# Ionisation energy, minimum direct gap and electron affinity of films with (11-20) faces that contain selenium

The following table holds 14 films with (11-20) faces that contain selenium. For each of them the ionisation energy, minimum direct gap and electron affinity were calculated with HSE03, and the program used was VASP. The crystal structures used here had been relaxed beforehand with PBE.

| crystal | crystal structure | film | ionisation energy (eV) | minimum direct gap (eV) | electron affinity (eV) |
|---|---|---|---|---|---|
| HgCdSe2(11-20) | – | 9 Å, Se at the surface | 6.1 | 1.6 | 4.466 |
| Pb2SeS(11-20) | R-3m | 8.6 Å | 5.1 | 1.8 | 3.337 |
| Be3Se2S(11-20) | – | 11 Å, S at the surface | 6.5 | 3.8 | 2.684 |
| SnPbSe2(11-20) | R-3m | 4.3 Å | 5.0 | 1.8 | 3.333 |
| Cd2SeS(11-20) | – | 8 Å, Se at the surface | 6.5 | 2.5 | 3.962 |
| BeSe(11-20) | wurtzite | 14.6 Å | 6.4 | 3.8 | 2.625 |
| Sn2TeSe(11-20) | R-3m | 8.8 Å | 4.8 | 1.1 | 3.824 |
| CdHgTeSe(11-20) | – | 9 Å, Te at the surface | 5.8 | 1.7 | 4.073 |
| TlBiSe2(11-20) | R-3m | 10.8 Å | 4.6 | 0.6 | 4.268 |
| SnPbSeS(11-20) | R3m | 8.5 Å | 4.8 | 1.6 | 3.419 |
| ZnCdTeSe(11-20) | P3m1 | 8.7 Å | 5.9 | 2.1 | 3.757 |
| Hg2SeS(11-20) | P3m1 | 8.7 Å | 6.1 | 1.4 | 4.627 |
| Be3Se2O(11-20) | – | 11 Å, O at the surface | 5.7 | 3.9 | 1.725 |
| CdHgSeS(11-20) | – | 9 Å, S at the surface | 6.2 | 1.7 | 4.440 |

If we compare two crystals, the one with the larger minimum direct gap will in most cases have the smaller electron affinity. One exception: CdHgSeS(11-20) has a larger minimum direct gap than Sn2TeSe(11-20) (1.7 eV against 1.1 eV), while its electron affinity is larger (4.440 eV against 3.824 eV). The same kind of exception appears with Cd2SeS(11-20) and SnPbSeS(11-20). Here Cd2SeS(11-20) is the one with the larger minimum direct gap, 2.5 eV as opposed to 1.6 eV, yet the electron affinity of Cd2SeS(11-20), 3.962 eV, is larger than the 3.419 eV found for SnPbSeS(11-20). The mean minimum direct gap is 3.8 eV for the 3 crystals that contain beryllium and 1.6 eV for all the others.